We calculated the density and volume per atom of 14 crystals that contain tellurium with PBEsol, using GPAW 26.7.0, and collect the results in the table below. The mean atomic mass listed in the table is not a calculated quantity but follows directly from the chemical formula.

```
crystal	structure	density (g/cm³)	volume per atom (Å³)	mean atomic mass (u)
CoNiTe4	P-3m1	8.05	21.59	104.67
IrTeO	P3m1	11.36	16.37	111.94
PtTeSe	P3m1	10.24	21.71	133.88
Cu2SiTe3	Imm2	5.86	25.42	89.66
BeGeTeC	I2_12_12_1	5.53	16.60	55.31
CuPtTe2	P4/mmm	10.49	20.33	128.46
CaAgTeF	P4/nmm	6.09	20.07	73.64
TeSe	C2	6.19	27.70	103.29
NaAuTe	P6_3/mmc	7.38	26.07	115.85
Mg3Te2Se	P3m1	3.66	30.79	67.85
CsPTeH2O3	Cm	3.73	18.98	42.69
Sn5TeS4	I4/m	5.61	25.12	84.94
TaCu3TeSe3	R3m	6.69	22.82	92.01
MgCdTeS	R3m	4.34	28.35	74.09
```

For the majority of entries, a crystal whose mean atomic mass is higher than that of another also has a higher density. For PtTeSe and IrTeO the trend is reversed: PtTeSe has the higher mean atomic mass of the two (133.88 u against 111.94 u), while its density is lower (10.24 g/cm³ against 11.36 g/cm³). The comparison between PtTeSe and IrTeO is settled by the space each atom occupies. With a volume per atom of 21.71 Å³ against 16.37 Å³, the atoms of PtTeSe are spread more widely, so that PtTeSe is the less dense crystal even though its atoms are heavier, since density is mean atomic mass over volume per atom. The density ranges from 3.66 g/cm³ for Mg3Te2Se to 11.36 g/cm³ for IrTeO.